## Computed ionisation energy, minimum direct gap, surface energy and electron affinity of films that contain hydrogen

The values of ionisation energy, minimum direct gap, surface energy and electron affinity in the table come from r2SCAN calculations in the unnamed plane-wave code on 8 films that contain hydrogen.

```
crystal         crystal structure    film  ionisation energy (eV)  minimum direct gap (eV)  surface energy (J/m²)  electron affinity (eV)
BaH2(010)                    Pnma  10.3 Å                    3.96                      3.4                    0.5                    0.71
LiH(110)                rock salt   5.7 Å                    4.73                      4.0                    0.8                    0.82
NaHO(010)                  P2_1/m  10.1 Å                    4.42                      3.4                    0.5                    1.12
Li4HN(001)                 I4_1/a  12.3 Å                    2.43                      1.5                    0.9                    1.17
Li2HCl(11-20)                R-3m   5.0 Å                    5.35                      4.0                    0.4                    1.34
Cs2PtH3F3(110)               Fmm2   6.2 Å                    5.69                      3.2                    0.2                    2.47
RbGaSbH(11-20)               P3m1   8.7 Å                    4.26                      1.9                    0.4                    2.54
LaHS(100)                  P4/nmm  16.3 Å                    3.87                      0.9                    1.0                    3.01
```

A higher ionisation energy tends to go with a lower surface energy in this set. One exception involves LiH(110) and RbGaSbH(11-20). The ionisation energy of LiH(110) is higher (4.73 eV against 4.26 eV), but its surface energy is higher (0.8 J/m² against 0.4 J/m²). At 1.0 J/m², the surface energy of LaHS(100) exceeds that of every other crystal here, and at 0.2 J/m², the surface energy of Cs2PtH3F3(110) falls below all the rest.